Here we compare 7 sheets that contain selenium. For each one the table gives the mean nearest-neighbour distance and effective hole mass. The values come from LDA calculations in GPAW 26.7.0.

```
crystal             form  mean nearest-neighbour distance (Å)  hole mass (mₑ)
AlSe        single layer                                 2.43            2.38
Ga2TeSe         3 layers                                 2.48            1.45
Mo3Te3Se2S  single layer                                 2.51            1.00
MoTeSe          3 layers                                 2.57            0.84
MoSe2       single layer                                 2.50            0.65
ZrSeS       single layer                                 2.56            0.19
Zr2Se3S     single layer                                 2.58            0.16
```

Zr2Se3S has the largest mean nearest-neighbour distance in the table, at 2.58 Å. AlSe has the smallest, at 2.43 Å. The table shows a trend. The effective hole mass is usually smaller in crystals whose mean nearest-neighbour distance is larger. An exception is Mo3Te3Se2S against MoSe2. Its mean nearest-neighbour distance is larger (2.51 Å against 2.50 Å), yet its effective hole mass is larger (1.00 mₑ against 0.65 mₑ).